For 10 crystals that contain gold, the elastic constant C33 and density were calculated with UPET 0.3.1 at the PET-OMat-S level. The results are given in the table. It should be kept in mind that the synthesis of all these crystals is not demonstrated by such calculations, and some are known only on paper.

| crystal | structure | C33 (GPa) | density (g/cm³) |
|---|---|---|---|
| Zn2AlAuTe4 | I-42m | 59.07 | 5.9 |
| InAuSb2 | R3m | 52.12 | 7.0 |
| In3Au2Sb | R3m | 61.54 | 9.4 |
| Zn2AuPtGe2 | R3m | 114.33 | 9.8 |
| AuIrSe2 | R-3m | 237.36 | 9.9 |
| Mn2NiAuBi2 | R3m | 112.13 | 10.1 |
| Mn2NiAu | P4/mmm | 196.92 | 10.6 |
| Ag2AuSn | P-6m2 | 129.48 | 11.0 |
| Ag3Au2Bi | R32 | 123.24 | 12.8 |
| HfAu3 | R-3m | 225.35 | 17.1 |

A tendency is observed for the elastic constant C33 to be higher where the density is higher. Ag3Au2Bi goes against this: its density is higher than that of AuIrSe2 (12.8 g/cm³ against 9.9 g/cm³), yet its elastic constant C33 is lower (123.24 GPa against 237.36 GPa).